**Computed values for crystals of space group R3m: densities of states near the Fermi level**

For 9 crystals of space group R3m, the densities of states near the Fermi level were calculated with r2SCAN+rVV10 using VASP. The results are collected in the following table. Keep in mind where the structures come from. They were relaxed earlier with PBEsol. The mean atomic mass comes straight from the formula. It is not an output of the calculations.

```
crystal     DOS within 0.2 eV of the Fermi level (states/eV per atom)  mean atomic mass (u)
WSi4C5                                                           0.17                 35.62
BSbN2                                                            0.21                 40.15
AlBSbN                                                           0.13                 43.39
GaBSbN                                                           0.11                 54.08
InBSbN                                                           0.11                 65.35
AlInSbP                                                          0.03                 73.63
SrTiNi2Sb2                                                       0.24                 82.73
BaHfPCl                                                          0.29                 95.56
GePb5C4                                                          0.17                115.67
```

For BaHfPCl the density of states near the Fermi level is 0.29 states/eV per atom. No crystal in the table goes above that. For AlInSbP it is 0.03 states/eV per atom, and none goes below. Now compare density of states near the Fermi level and mean atomic mass. In this table there is no clear relation between them. Now group the crystals. Take the 6 that contain antimony. Their density of states near the Fermi level averages 0.14 states/eV per atom. For the rest, the average is 0.21 states/eV per atom.